Results for crystals that contain copper: bulk modulus, Young's modulus and Debye temperature

Calculations with PET-OMat-S, performed in UPET, provide the bulk modulus, Young's modulus and Debye temperature of the 12 crystals that contain copper tabulated below.

| crystal | structure | bulk modulus (GPa) | Young's modulus (GPa) | elastic Debye temperature (K) |
|---|---|---|---|---|
| Ta2AlCu | Pmmm | 163.2 | 148 | 286.5 |
| ScInCu2 | Heusler | 96.1 | 119 | 330.0 |
| TiTaCu2 | Pmmm | 139.8 | 109 | 271.9 |
| KCuH3 | cubic perovskite | 56.5 | 98 | 522.9 |
| Zn2NiCuS8 | P-1 | 73.7 | 88 | 369.3 |
| In2NiCu4Ag | Pm | 109.7 | 80 | 244.2 |
| CuAgPdSn | P2_1 | 105.6 | 78 | 223.4 |
| NiCu2Ag3Sn2 | Pmm2 | 90.0 | 68 | 214.6 |
| MnCdCu4Sn2S8 | Amm2 | 64.4 | 64 | 279.5 |
| HfZnCu2S4 | I-4 | 74.4 | 58 | 250.9 |
| InTlCu2Se4 | I-4 | 49.7 | 51 | 199.2 |
| K2CuPbBr6 | Fm-3m | 25.1 | 16 | 122.5 |

The highest Young's modulus in the table belongs to Ta2AlCu (148 GPa), whereas the lowest Young's modulus is found for K2CuPbBr6 (16 GPa). In general, the Young's modulus is higher where the Debye temperature is higher. The trend does not hold for all pairs. The Debye temperature of KCuH3 is higher than that of Ta2AlCu (522.9 K against 286.5 K), but its Young's modulus is lower (98 GPa against 148 GPa).